# Computed interlayer binding energy and electron affinity of sheets that contain selenium

Calculations with LDA in GPAW 26.7.0 supplied the interlayer binding energy and electron affinity shown here for 6 sheets that contain selenium.

```json
[
  {"crystal": "WSe2", "form": "turned 180°, Se over a hollow", "binding energy of the two layers (J/m²)": 0.15, "electron affinity (eV)": 3.87},
  {"crystal": "GaSe", "form": "turned 180°, Se over a hollow", "binding energy of the two layers (J/m²)": 0.14, "electron affinity (eV)": 4.10},
  {"crystal": "MoSe2", "form": "turned 180°, Se over a hollow", "binding energy of the two layers (J/m²)": 0.17, "electron affinity (eV)": 4.16},
  {"crystal": "InSe", "form": "turned 180°, Se over a hollow", "binding energy of the two layers (J/m²)": 0.17, "electron affinity (eV)": 4.75},
  {"crystal": "Bi2Te2Se", "form": "parallel, Te over Bi", "binding energy of the two layers (J/m²)": 0.22, "electron affinity (eV)": 4.81},
  {"crystal": "HfSeS", "form": "turned 180°, S over S", "binding energy of the two layers (J/m²)": 0.17, "electron affinity (eV)": 5.34}
]
```

Values of interlayer binding energy range from 0.14 J/m² for GaSe up to 0.22 J/m² for Bi2Te2Se. Sorting by electron affinity shows a tendency: the larger the electron affinity, the higher the interlayer binding energy, with some departures. GaSe and WSe2 run against this tendency: GaSe has the larger electron affinity of the two (4.10 eV against 3.87 eV), yet its interlayer binding energy is lower (0.14 J/m² against 0.15 J/m²).